**Density of states near the Fermi level and Fermi velocity of crystals of two elements**

For 12 crystals of two elements, the density of states near the Fermi level and Fermi velocity were calculated with FLEUR at the PW91 level and are given in the table. The calculations used crystal structures relaxed with PBEsol. The mean atomic mass depends only on the formula and is therefore not a calculated result.

```
crystal,DOS within 0.2 eV of the Fermi level (states/eV per atom),mean Fermi velocity (×10⁵ m/s),mean atomic mass (u)
PtIr3 (Imm2),1.40,3.5,193
Fe3Ni (Cu3Au type),1.38,2.6,57
CuRu (P4/mmm),1.38,3.7,82
CoRu (R-3m),1.36,4.1,80
TaCo3 (Cu3Au type),0.90,2.7,89
MnNi (CsCl type),0.77,3.5,57
LaAu (Cmcm),0.73,4.4,168
VTe2 (CdI2 type),0.69,3.2,102
WMo2 (I4/mmm),0.56,7.2,125
NbW2 (Fmmm),0.45,8.1,154
AgPt (R-3m),0.40,8.5,151
Ag3Sn (Fm-3m),0.22,11.6,111
```

For most crystals in the table, a higher density of states near the Fermi level corresponds to a lower Fermi velocity. CoRu has a higher density of states near the Fermi level than VTe2 (1.36 states/eV per atom against 0.69 states/eV per atom), but its Fermi velocity is higher (4.1 ×10⁵ m/s against 3.2 ×10⁵ m/s).

PtIr3 and TaCo3 form another exception. Although PtIr3 has a higher density of states near the Fermi level than TaCo3 (1.40 states/eV per atom and 0.90 states/eV per atom), the Fermi velocity of PtIr3 (3.5 ×10⁵ m/s) is higher than that of TaCo3 (2.7 ×10⁵ m/s). The density of states near the Fermi level ranges from 0.22 states/eV per atom for Ag3Sn to 1.40 states/eV per atom for PtIr3.